Below are mean nearest-neighbour distance and formation energy of 9 crystals of space group I4_1/amd that contain oxygen, calculated with MACE-MPA-0+D3(BJ) using MACE. Mean atomic mass comes straight from the formula, not from the calculations.

\begin{tabular}{lrrr}
\hline
crystal & mean atomic mass (u) & mean nearest-neighbour distance (Å) & formation energy (eV/atom) \\
\hline
HfSiO4 & 45 & 1.7139 & -3.4451 \\
LiScO2 & 21 & 2.1066 & -3.2371 \\
NaLuO2 & 57 & 2.2286 & -3.1205 \\
LiAlO2 & 16 & 1.8971 & -2.9367 \\
TaBO4 & 43 & 1.5674 & -2.9046 \\
KScO2 & 29 & 2.1317 & -2.6737 \\
LiGaO2 & 27 & 1.9730 & -2.1892 \\
LiInO2 & 38 & 2.1829 & -1.9477 \\
BaCu2O2 & 59 & 2.0017 & -1.4125 \\
\hline
\end{tabular}

Here the mean nearest-neighbour distance and the formation energy look unrelated. Down the group, the formation energy goes up step by step (LiAlO2 -2.9367 eV/atom, LiGaO2 -2.1892 eV/atom, LiInO2 -1.9477 eV/atom).